### Results for films with (11-20) faces: band gap, ionisation energy and electron affinity

Listed are 13 films with (11-20) faces with their band gap, ionisation energy and electron affinity, each calculated with PBEsol in VASP.

```
crystal	crystal structure	film	band gap (eV)	ionisation energy (eV)	electron affinity (eV)
Sr2PH(11-20)	P3m1	6.6 Å	1.046	3.2	2.15
SrZn2SbAs(11-20)	P3m1	8.7 Å	0.715	3.9	3.14
Ge4SnTe2S3(11-20)	R3m	6.0 Å	0.495	4.7	4.21
HgP2(11-20)	P6_3/mmc	4.9 Å	0.987	4.8	3.85
Si4C(11-20)	R3m	3.5 Å	0.538	5.0	4.49
Ga4SbAsP2(11-20)	R3m	6.0 Å	0.162	5.1	4.92
CdGeP2(11-20)	R3m	8.0 Å	0.427	5.1	4.69
B5Sb2AsP2(11-20)	R3m	3.4 Å	1.192	5.4	4.20
Mg4TeS3(11-20)	P3m1	10.4 Å	2.292	5.5	3.25
Al3AsP2(11-20)	P3m1	9.8 Å	0.809	5.6	4.75
Zn7Al7As2P5S7(11-20)	–	13 Å, As at the surface	1.671	5.8	4.09
NaLiCl2(11-20)	R-3m	5.6 Å	4.373	6.2	1.80
GaBiO3(11-20)	R3c	8.3 Å	2.304	6.5	4.16
```

- As a tendency, crystals whose band gap is larger have a smaller electron affinity.
- A counterexample is B5Sb2AsP2(11-20), whose band gap of 1.192 eV is larger than the 0.715 eV of SrZn2SbAs(11-20), while its electron affinity, 4.20 eV, is larger than the 3.14 eV found for SrZn2SbAs(11-20).
- At the extremes of band gap stand NaLiCl2(11-20) with 4.373 eV and Ga4SbAsP2(11-20) with 0.162 eV.